This table holds calculated values of the outward shift of the neighbours, maximum atomic spin moment, density of states near the Fermi level and defect formation energy for 7 point defects in crystals that contain copper, obtained with PBE in the unnamed plane-wave code.

```
crystal     crystal structure                                                defect  mean outward shift of neighbours (Å)  max. spin moment of an atom (μB)  DOS within 0.4 eV of the Fermi level (states/eV per atom)  defect formation energy (eV)
CdCu3O4                  P3m1            Cu vacancy (site 3 of 3), cell of 31 atoms                                  0.23                              0.51                                                      0.840                          1.62
MnCuAs                   Pnma                   As-on-Cu antisite, cell of 24 atoms                                 -0.01                              3.35                                                      0.641                          0.77
In2CuO4                spinel                          Cu vacancy, cell of 27 atoms                                  0.18                              0.81                                                      0.562                          2.82
FeCuIr4Se8              F-43m  Se vacancy (next to 1 Fe and 3 Ir), cell of 27 atoms                                  0.05                              3.01                                                      0.500                          3.09
FeCu2GeS4               I-42m                   Fe-on-Ge antisite, cell of 32 atoms                                 -0.03                              2.99                                                      0.490                          0.59
GaInCuO4                  R3m                          In vacancy, cell of 27 atoms                                  0.21                              0.59                                                      0.433                          5.33
Al2CoCu                P4/mmm                   Cu-on-Co antisite, cell of 32 atoms                                  0.04                              0.45                                                      0.383                          0.88
```

The defect formation energy is highest for the In vacancy in GaInCuO4, at 5.33 eV, and lowest for the Fe-on-Ge antisite in FeCu2GeS4, at 0.59 eV. Where the outward shift of the neighbours is larger, the defect formation energy is mostly higher too. An exception is the Cu vacancy in CdCu3O4: its outward shift of the neighbours of 0.23 Å is larger than that of the Se vacancy in FeCuIr4Se8 (0.05 Å), while its defect formation energy of 1.62 eV is lower than that of the Se vacancy in FeCuIr4Se8 (3.09 eV). The 3 crystals that contain oxygen have a mean defect formation energy of 3.26 eV, the others a mean of 1.33 eV.

All defects here carry no charge. Their energies assume exchange of atoms with the pure elements.